Here we compare 7 crystals that contain titanium. For each one the table gives the density and mean nearest-neighbour distance. The values come from PET-OMAD-S calculations in UPET 0.3.1.

| crystal | structure | density (g/cm³) | mean nearest-neighbour distance (Å) |
|---|---|---|---|
| Ti2V2CN | C2/m | 5.424 | 2.00 |
| ZrTiSe4 | P-4m2 | 5.721 | 2.60 |
| LuTi3H8 | Pm-3m | 5.896 | 1.93 |
| HfTi2NbSi4 | Pmmm | 6.504 | 2.60 |
| TiNbCu4 | Amm2 | 8.287 | 2.57 |
| HfTiN2 | P-6m2 | 10.210 | 2.17 |
| TiTa3N4 | P-6m2 | 12.940 | 2.18 |

Compare the mean nearest-neighbour distance with the density. No clear trend links them in this set. The density ranges from 5.424 g/cm³ for Ti2V2CN to 12.940 g/cm³ for TiTa3N4. The mean density is 9.525 g/cm³ for the 3 crystals that contain nitrogen and 6.602 g/cm³ for all others.